## Crystals that contain sulfur, calculated mean nearest-neighbour distance and density

Values of mean nearest-neighbour distance and density are given for 10 crystals that contain sulfur. All were obtained from PBE calculations performed with VASP 6.6.1.

```
crystal    structure  mean nearest-neighbour distance (Å)  density (g/cm³)
MgZnCdS3        P3m1                                2.429              3.6
MgAlGaS4         R3m                                2.355              2.8
CdZnS2        Pmc2_1                                2.411              4.4
Ga2TeS2       I4/mmm                                2.698              5.5
BaAu4S6         R-3m                                2.500              5.0
InBSF4         F-43m                                1.868              4.1
Ga4TeSe2S         Cm                                2.552              4.9
Hf2TiVS8          Pm                                2.355              4.4
Pb5Te2S3       I-4m2                                2.964              5.6
Zr4Se3S        Pm-3m                                2.714              6.6
```

The table shows a tendency for the mean nearest-neighbour distance to rise with the density. Contrary to this tendency, the mean nearest-neighbour distance of Hf2TiVS8 (2.355 Å) is smaller than that of MgZnCdS3 (2.429 Å), even though the density of Hf2TiVS8 (4.4 g/cm³) is higher than that of MgZnCdS3 (3.6 g/cm³).

PBE usually gives volumes slightly larger than measured ones, and densities correspondingly slightly too low.